**Computed volume per atom and formation energy of selected crystals that contain titanium**

The table lists the volume per atom and formation energy of 19 crystals that contain titanium, calculated with MACE-MPA-0 in MACE 0.3.16. Unlike the other columns, the mean atomic mass follows directly from the formula.

| crystal | structure | volume per atom (Å³) | mean atomic mass (u) | formation energy (eV/atom) |
|---|---|---|---|---|
| YSc2TiO6 | R32 | 12.2 | 32 | -3.3337 |
| HfTi3O8 | C222 | 12.4 | 38 | -3.3329 |
| Ba3HfTi2O9 | Cm | 13.9 | 55 | -3.3212 |
| BaCaZrTiO6 | F-43m | 13.6 | 41 | -3.2534 |
| SrTiO3 | R-3 | 13.6 | 37 | -3.2035 |
| LiLaTi2O6 | I-42m | 11.6 | 34 | -3.1614 |
| ZrTi2GeO8 | I-42m | 10.6 | 32 | -2.8543 |
| BaTi2PbO6 | P4/mmm | 12.8 | 54 | -2.8292 |
| Ti3GeO8 | P2 | 10.3 | 29 | -2.8052 |
| CaTi2ZnO6 | P4/mmm | 11.5 | 30 | -2.6254 |
| Hf2Ti2CrN5 | Imm2 | 10.3 | 57 | -1.5114 |
| HfTi2Nb3N6 | C2/m | 10.7 | 53 | -1.3968 |
| ZrTiSe4 | Cmmm | 25.3 | 76 | -1.0670 |
| TiVCN | R3m | 9.3 | 31 | -1.0668 |
| ZrTi3Se8 | Cmmm | 24.4 | 72 | -1.0138 |
| Ti4Ni3Ir | P4/mmm | 14.1 | 70 | -0.4881 |
| HfTiNb2Si4 | R3m | 17.1 | 66 | -0.3832 |
| TiAu | Pmma | 17.0 | 122 | -0.3659 |
| Ti4Co5Ni | P4/mmm | 12.7 | 54 | -0.3089 |

In most cases, the volume per atom is larger where the mean atomic mass is higher. One case against the trend: for Hf2Ti2CrN5 the mean atomic mass is 57 u and the volume per atom is 10.3 Å³, for SrTiO3 the mean atomic mass is 37 u and the volume per atom is 13.6 Å³. The higher mean atomic mass here comes with the smaller volume per atom.